## Volume per atom, transverse speed of sound and minimum optical phonon frequency across crystals of space group C2/m that contain oxygen

We calculated the volume per atom, transverse speed of sound and minimum optical phonon frequency of 16 crystals of space group C2/m that contain oxygen with SevenNet-l3i5, using SevenNet 0.13.0, and collected the results in the table below.

```
crystal	volume per atom (Å³)	transverse speed of sound (km/s)	min. optical phonon at Γ (cm⁻¹)
ZnSnO3	14.29	2.38	78
Ta8Ag2O21	11.67	2.67	38
Na2AlGaO4	10.23	4.28	168
YAl3O6	11.73	4.39	124
Ba2Bi2Se3O2	27.50	1.57	42
Sr2CuAuO4	15.74	2.17	60
Hf2In2O7	15.59	2.06	44
TiV3O8	10.42	4.41	-62
Mg4ZrGeO8	11.51	4.00	98
Sr2RuBiO6	14.75	2.14	73
NaAu7O4	17.99	0.81	21
K8NbGaO8	20.57	1.81	-180
Ca2HfRuO6	12.46	3.18	101
Rb8NbGaO8	23.32	1.32	-196
Na8NbGaO8	15.57	2.21	-116
LiAu7O4	16.71	0.74	-109
```

The transverse speed of sound is highest for TiV3O8 (4.41 km/s) and lowest for LiAu7O4 (0.74 km/s). The transverse speed of sound mostly goes down as the volume per atom goes up. Ba2Bi2Se3O2 and LiAu7O4 run the other way. The volume per atom of Ba2Bi2Se3O2, at 27.50 Å³, is larger than the 16.71 Å³ of LiAu7O4, yet the transverse speed of sound of Ba2Bi2Se3O2 is higher, at 1.57 km/s against 0.74 km/s. The volume per atom of Ta8Ag2O21 (11.67 Å³) is close to that of YAl3O6 (11.73 Å³). Their transverse speed of sound, however, differs clearly, at 2.67 km/s against 4.39 km/s. Crystals that contain gold (3 of them) average 1.24 km/s in transverse speed of sound, against 2.80 km/s for the remainder. Going down the group, the transverse speed of sound falls at each step: Na8NbGaO8 2.21 km/s, K8NbGaO8 1.81 km/s, Rb8NbGaO8 1.32 km/s. Some frequencies here may be negative. Those are imaginary, and they mean the structure does not hold in this form.